For 14 crystals that contain iron, net spin moments per atom were calculated with SCAN using VASP 6.6.1 and are tabulated below. The structures used here were relaxed with r2SCAN in advance. The mean atomic mass column comes from the formula alone.

| crystal | structure | net moment per atom (μB) | mean atomic mass (u) |
|---|---|---|---|
| Mg3FeSi2O8 | Pmc2_1 | 0.286 | 22.35 |
| AlFeO3 | R3c | 1.000 | 26.16 |
| GaFeO3 | R3c | 1.000 | 34.71 |
| TaVFe2O8 | Amm2 | 0.833 | 39.30 |
| FeCoNi6B4 | Amm2 | 0.383 | 42.51 |
| AlFeCo2 | Heusler | 1.250 | 50.17 |
| FeWO4 | P2/c | 0.667 | 50.61 |
| Sr2TaFeO6 | P4/mmm | 0.470 | 50.80 |
| Ba2NbFeO6 | Fm-3m | 0.500 | 51.94 |
| YFe3 | R-3m | 1.671 | 64.11 |
| ZrFe6Ge6 | P6/mmm | 1.100 | 66.31 |
| Fe6CoPt | P4/mmm | 2.415 | 73.64 |
| FeCoPdPt | Pmmm | 1.510 | 104.07 |
| MnFeBi | P-62m | 2.187 | 106.59 |

Net spin moment per atom and mean atomic mass tend to rise together. Compared with Sr2TaFeO6, AlFeO3 has the larger net spin moment per atom (1.000 μB against 0.470 μB), yet its mean atomic mass of 26.16 u is lower than the 50.80 u of Sr2TaFeO6. Likewise, GaFeO3 has a larger net spin moment per atom than Ba2NbFeO6 (1.000 μB against 0.500 μB), and its mean atomic mass (34.71 u) is nonetheless lower than that of Ba2NbFeO6 (51.94 u). Mean net spin moment per atom: 0.679 μB for the 7 crystals that contain oxygen, 1.502 μB for the rest. The net spin moment per atom ranges from 0.286 μB for Mg3FeSi2O8 to 2.415 μB for Fe6CoPt.